## Density of states near the Fermi level and volume per atom for a set of crystals that contain nitrogen

For 11 crystals that contain nitrogen, the table gives the density of states near the Fermi level and volume per atom. The calculations used PBEsol as implemented in VASP. Calculations of this kind do not establish that all these crystals can be made. Some of them exist only on paper.

```
crystal     structure  DOS within 0.2 eV of the Fermi level (states/eV per atom)  volume per atom (Å³)
TaNb2N3            Cm                                                      0.088                10.647
Ga2In2AsN3       P3m1                                                      0.097                15.994
AlIn3AsN3        P3m1                                                      0.167                16.622
Na4MnSN2       P4/mmm                                                      0.225                15.126
Hf3CN2         I4/mmm                                                      0.237                11.625
Ta3VN5             Cm                                                      0.301                10.613
Zr2Ti2CN3         R3m                                                      0.341                10.774
Ti2NbN3        I4/mmm                                                      0.420                 9.746
HfMoN2           Pnnm                                                      0.424                10.699
Nb2MoN3         P-3m1                                                      0.530                10.289
Mn3GaN          Pm-3m                                                      0.668                10.379
```

Where the volume per atom is larger, the density of states near the Fermi level is usually lower. The tendency does not hold for Na4MnSN2 and TaNb2N3. Although the volume per atom of Na4MnSN2 is larger (15.126 Å³ against 10.647 Å³), its density of states near the Fermi level is higher (0.225 states/eV per atom against 0.088 states/eV per atom). The volume per atom of TaNb2N3 (10.647 Å³) is close to that of Zr2Ti2CN3 (10.774 Å³). The density of states near the Fermi level, however, is 0.088 states/eV per atom for TaNb2N3 and 0.341 states/eV per atom for Zr2Ti2CN3.